This brief collects calculated values of Young's modulus, longitudinal speed of sound, elastic constant C12 and mean nearest-neighbour distance for 10 crystals of three elements. All calculations were done with PET-OMat-S in UPET.

```
crystal,structure,Young's modulus (GPa),longitudinal speed of sound (km/s),C12 (GPa),mean nearest-neighbour distance (Å)
SrAg2As2,P4/nmm,48.24,3.6,52.23,2.79
Si2PbC3,P6_3mc,261.39,6.8,76.34,1.94
MnAlRu6,P4/mmm,244.93,5.8,184.89,2.64
Al3Ni2Ru,P4/mmm,229.08,6.6,133.34,2.53
CoPdGe,P4/nmm,127.61,4.8,121.12,2.40
Fe2CoPd,R-3m,109.95,4.9,121.37,2.53
CrCdS2,R3m,24.30,4.1,52.20,2.43
NbMoN2,P6_3/mmc,549.70,8.6,197.22,2.21
Ti3SiC4,P-43m,124.66,7.9,141.15,1.97
Hf3Si3N8,R-3m,337.35,7.2,141.17,1.90
```

In most cases, a crystal whose elastic constant C12 is higher also has a higher longitudinal speed of sound. One exception is MnAlRu6. Its elastic constant C12 of 184.89 GPa is higher than the 76.34 GPa of Si2PbC3, but its longitudinal speed of sound, 5.8 km/s, is lower than that of Si2PbC3, 6.8 km/s.